## Crystals that contain molybdenum: Poisson's ratio, transverse speed of sound, Fermi velocity and longitudinal speed of sound

We report Poisson's ratio, transverse speed of sound, Fermi velocity and longitudinal speed of sound of 9 crystals that contain molybdenum, all computed with PBE using VASP 6.6.1.

```
crystal   structure  Poisson's ratio  transverse speed of sound (km/s)  mean Fermi velocity (×10⁵ m/s)  longitudinal speed of sound (km/s)
TiMo3          Cmmm            0.319                             3.167                           4.269                                6.14
Ta2Mo          Fmmm            0.354                             2.171                           5.483                                4.57
NbW2Mo           Pm            0.306                             2.863                           7.438                                5.42
AlMo3         Fm-3m            0.365                             2.756                           4.353                                5.97
TiRu2Mo      P4/mmm            0.315                             3.259                           4.240                                6.27
TiMoP2         Imm2            0.254                             4.256                           2.871                                7.41
WMo            Cmme            0.294                             3.042                           7.197                                5.64
NiMo3    Cu3Au type            0.354                             2.812                           5.206                                5.91
ReMo      CsCl type            0.326                             2.845                           5.997                                5.60
```

The Fermi velocity ranges from 2.871 ×10⁵ m/s for TiMoP2 to 7.438 ×10⁵ m/s for NbW2Mo. Longitudinal speed of sound and Fermi velocity tend to move in opposite directions across the table.

Compared with Ta2Mo, WMo has a higher longitudinal speed of sound, 5.64 km/s against 4.57 km/s, but a higher Fermi velocity, 7.197 ×10⁵ m/s against 5.483 ×10⁵ m/s. The mean Fermi velocity is 3.793 ×10⁵ m/s for the 3 crystals that contain titanium and 5.946 ×10⁵ m/s for all others.